# Surface energy, ionisation energy, electron affinity and band gap computed for a set of films with (100) faces that contain arsenic

The table lists surface energy, ionisation energy, electron affinity and band gap for 9 films with (100) faces that contain arsenic, calculated with PBE in VASP.

```
crystal           crystal structure    film  surface energy (J/m²)  ionisation energy (eV)  electron affinity (eV)  band gap (eV)
Al2Ga3As3P2(100)               Imm2   4.0 Å                  0.537                   5.528                    3.64          1.885
Al2GaAsN2(100)                 P2_1  10.3 Å                  0.795                   5.370                    3.91          1.458
GaAlAs2(100)                 Pmn2_1   8.1 Å                  0.549                   5.353                    3.81          1.547
In5As2P3(100)                 I-4m2   8.6 Å                  0.512                   5.033                    4.07          0.961
Ga3In2As5(100)                 Imm2   6.3 Å                  0.533                   4.955                    4.51          0.446
AlIn2SbAs2(100)                Imm2   8.7 Å                  0.433                   4.854                    3.95          0.902
AlIn2As2N(100)                 Imm2   7.7 Å                  0.263                   4.780                    4.63          0.151
In5Sb3As2(100)                I-4m2   9.2 Å                  0.366                   4.617                    4.05          0.564
KMgAs(100)                   P4/nmm   6.9 Å                  0.531                   3.580                    3.04          0.543
```

In most pairs of crystals, the one with the higher ionisation energy also has the higher surface energy. The comparison of AlIn2SbAs2(100) with KMgAs(100) runs against the tendency: the ionisation energy of AlIn2SbAs2(100) is higher (4.854 eV against 3.580 eV), whereas its surface energy is lower (0.433 J/m² against 0.531 J/m²).